I run PET-MAD-S 1.6 calculations in UPET for 10 sulfur-doped crystals, and the table shows the resulting substitution energy, change in volume per atom and distance to the site's neighbours.

```json
[
  {"crystal": "Mg2AsCl", "crystal structure": "P3m1", "defect": "S-doped, −1.2% biaxial strain in the (0001) plane, cell of 36 atoms", "substitution energy (eV)": -1.2, "change in volume (%)": -0.7, "mean distance to neighbours (Å)": 2.6451},
  {"crystal": "AlIn3As2P2", "crystal structure": "Cmm2", "defect": "S-doped, cell of 32 atoms", "substitution energy (eV)": -0.6, "change in volume (%)": -0.4, "mean distance to neighbours (Å)": 2.6067},
  {"crystal": "In3AsPN", "crystal structure": "P3m1", "defect": "S-doped, cell of 24 atoms", "substitution energy (eV)": -0.8, "change in volume (%)": 0.1, "mean distance to neighbours (Å)": 2.5976},
  {"crystal": "Al3InSb2AsP", "crystal structure": "Pmm2", "defect": "S-doped, cell of 32 atoms", "substitution energy (eV)": -0.2, "change in volume (%)": -0.5, "mean distance to neighbours (Å)": 2.5427},
  {"crystal": "TaNbP2", "crystal structure": "Imm2", "defect": "S-doped, cell of 36 atoms", "substitution energy (eV)": 0.0, "change in volume (%)": -0.1, "mean distance to neighbours (Å)": 2.5359},
  {"crystal": "Al3In2As3P2", "crystal structure": "R3m", "defect": "S-doped, cell of 30 atoms", "substitution energy (eV)": -0.2, "change in volume (%)": 0.2, "mean distance to neighbours (Å)": 2.5132},
  {"crystal": "AlInSbN", "crystal structure": "R3m", "defect": "S-doped, cell of 28 atoms", "substitution energy (eV)": -2.2, "change in volume (%)": -2.1, "mean distance to neighbours (Å)": 2.4936},
  {"crystal": "Hf3TiC2N2", "crystal structure": "P4mm", "defect": "S-doped, cell of 32 atoms", "substitution energy (eV)": 1.3, "change in volume (%)": 2.6, "mean distance to neighbours (Å)": 2.4484},
  {"crystal": "Rb2SbCl6", "crystal structure": "Fm-3m", "defect": "S-doped, cell of 36 atoms", "substitution energy (eV)": 1.6, "change in volume (%)": 0.6, "mean distance to neighbours (Å)": 2.3136},
  {"crystal": "B6AsP5", "crystal structure": "Cm", "defect": "S-doped, cell of 24 atoms", "substitution energy (eV)": 0.6, "change in volume (%)": 0.2, "mean distance to neighbours (Å)": 2.0112}
]
```

S-doped Rb2SbCl6 has the highest substitution energy in the table, 1.6 eV, and S-doped AlInSbN the lowest, -2.2 eV. I see a tendency for the substitution energy to be higher in crystals whose change in volume per atom is larger. Against this tendency, S-doped In3AsPN has a larger change in volume per atom than S-doped Al3InSb2AsP (0.1 % against -0.5 %) and yet a lower substitution energy (-0.8 eV against -0.2 eV). Averaged over the crystals that contain indium, 5 in all, the substitution energy is -0.8 eV. For the rest it is 0.5 eV. I treat the defects as neutral and take their energies for atoms exchanged with the pure elements.